Crystals of three elements: computed formation energy and mean nearest-neighbour distance

For 15 crystals of three elements, formation energy and mean nearest-neighbour distance were calculated with PBE in VASP 6.6.1. The table sums up what came out. Keep in mind that the mean atomic mass is taken from the formula rather than calculated.

| crystal | formation energy (eV/atom) | mean nearest-neighbour distance (Å) | mean atomic mass (u) |
|---|---|---|---|
| CsMo2O6 (Fd-3m) | -2.0362 | 2.088 | 47 |
| ZrCr3N4 (R-3m) | -0.6887 | 2.107 | 38 |
| CoAgO2 (P6_3mc) | -0.6720 | 2.111 | 50 |
| LuY3O6 (Cm) | -3.5600 | 2.249 | 54 |
| Mg2InN (Cmcm) | -0.4482 | 2.340 | 44 |
| Ta3AlCo8 (R3m) | -0.2371 | 2.474 | 87 |
| CoPdSi2 (P4/mmm) | -0.3011 | 2.481 | 55 |
| AuP2I (Pmma) | 0.0814 | 2.484 | 96 |
| Si4GeSn3 (Fmm2) | 0.1329 | 2.508 | 68 |
| Co2NiIr (P4/mmm) | 0.0694 | 2.523 | 92 |
| Li6ZnCl8 (Fm-3m) | -1.6969 | 2.534 | 26 |
| Ge4SnS5 (I4/mmm) | -0.2294 | 2.571 | 57 |
| Ni3Sn2Bi2 (Cm) | -0.0945 | 2.647 | 119 |
| FeNi2Pt3 (Pmmm) | -0.1530 | 2.649 | 126 |
| Au2PdSn (F-43m) | -0.1827 | 2.886 | 155 |

Sorting by mean atomic mass mostly sorts by mean nearest-neighbour distance as well: crystals with a higher mean atomic mass generally show a larger mean nearest-neighbour distance. The trend breaks for LuY3O6 and Li6ZnCl8. With 54 u against 26 u, the mean atomic mass of LuY3O6 is higher, while its mean nearest-neighbour distance of 2.249 Å is smaller than the 2.534 Å of Li6ZnCl8. For mean nearest-neighbour distance, the range runs from 2.088 Å for CsMo2O6 up to 2.886 Å for Au2PdSn.